### Density and volume per atom of crystals that contain lithium

For 10 crystals that contain lithium the calculated density and volume per atom are given below. The calculations used SevenNet-0 and were run in SevenNet. The mean atomic mass is fixed by the formula and is not an output of the calculations.

```
crystal               density (g/cm³)  volume per atom (Å³)  mean atomic mass (u)
LiHg3 (P6_3/mmc)                10.97                 23.04                   152
LiGaInCuO4 (P3m1)                5.21                 12.71                    40
LiPd2Bi (Pm-3m)                 10.09                 17.65                   107
LiTaO3 (R-3c)                    7.15                 10.96                    47
CaLiAlF6 (P-31c)                 2.87                 12.10                    21
LiHO (Pmc2_1)                    1.60                  8.29                     8
Li4Mg2ZnCdAg8 (P2/m)             6.70                 17.31                    70
LiCoIrSi (F-43m)                10.28                 11.56                    72
Li13Sn5 (P-3m1)                  3.49                 18.09                    38
LiBiI4 (Imma)                    4.82                 41.54                   121
```

- LiHg3 has the highest density here, at 10.97 g/cm³, and LiHO the lowest, at 1.60 g/cm³.
- Broadly, a higher density comes with a higher mean atomic mass in this table, although the pattern is not strict.
- Compare LiTaO3 and LiBiI4: density 7.15 g/cm³ and 4.82 g/cm³, mean atomic mass 47 u and 121 u. Here the crystal with the higher density has the lower mean atomic mass, against the trend.
- Density is mean atomic mass divided by volume per atom. The atoms of LiBiI4 are heavier than those of LiTaO3, but they also occupy 41.54 Å³ each compared with 10.96 Å³. The larger volume per atom is therefore what makes LiBiI4 the less dense crystal.